The table below lists the density, Fermi velocity and volume per atom of 8 crystals of the Cu3Au type, all calculated with PBE in VASP.

```json
[
  {"crystal": "Co3Cu", "density (g/cm³)": 8.9, "mean Fermi velocity (×10⁵ m/s)": 2.930, "volume per atom (Å³)": 11.18},
  {"crystal": "NbMo3", "density (g/cm³)": 9.5, "mean Fermi velocity (×10⁵ m/s)": 3.578, "volume per atom (Å³)": 16.65},
  {"crystal": "LuPd3", "density (g/cm³)": 12.0, "mean Fermi velocity (×10⁵ m/s)": 4.089, "volume per atom (Å³)": 17.12},
  {"crystal": "Al3In", "density (g/cm³)": 4.2, "mean Fermi velocity (×10⁵ m/s)": 12.163, "volume per atom (Å³)": 19.22},
  {"crystal": "MgCd3", "density (g/cm³)": 6.8, "mean Fermi velocity (×10⁵ m/s)": 11.906, "volume per atom (Å³)": 22.11},
  {"crystal": "Zr3Cd", "density (g/cm³)": 7.2, "mean Fermi velocity (×10⁵ m/s)": 2.712, "volume per atom (Å³)": 22.19},
  {"crystal": "ScZr3", "density (g/cm³)": 5.7, "mean Fermi velocity (×10⁵ m/s)": 3.209, "volume per atom (Å³)": 23.27},
  {"crystal": "LuMg3", "density (g/cm³)": 4.2, "mean Fermi velocity (×10⁵ m/s)": 5.262, "volume per atom (Å³)": 24.56}
]
```

LuMg3 has the largest volume per atom in the table at 24.56 Å³, and Co3Cu the smallest at 11.18 Å³. Density and volume per atom tend to move in opposite directions here. The crystals with a higher density mostly show a smaller volume per atom. This does not hold for LuPd3 and Co3Cu, though: the density of LuPd3 is higher (12.0 g/cm³ compared with 8.9 g/cm³), yet its volume per atom is larger than that of Co3Cu (17.12 Å³ compared with 11.18 Å³). Density is mean atomic mass over volume per atom. For LuPd3 the volume per atom is larger than for Co3Cu, but the mean atomic mass is higher too, 123.6 u against 60.1 u, and by enough to make LuPd3 the denser of the two. A further exception: Zr3Cd has a higher density than Al3In (7.2 g/cm³ and 4.2 g/cm³), and still its volume per atom of 22.19 Å³ is larger than the 19.22 Å³ of Al3In. Although Zr3Cd has more room per atom, it is denser than Al3In, because its atoms are heavier on average (96.5 u versus 48.9 u). Density is the mean atomic mass divided by the volume per atom, so this accounts for the difference.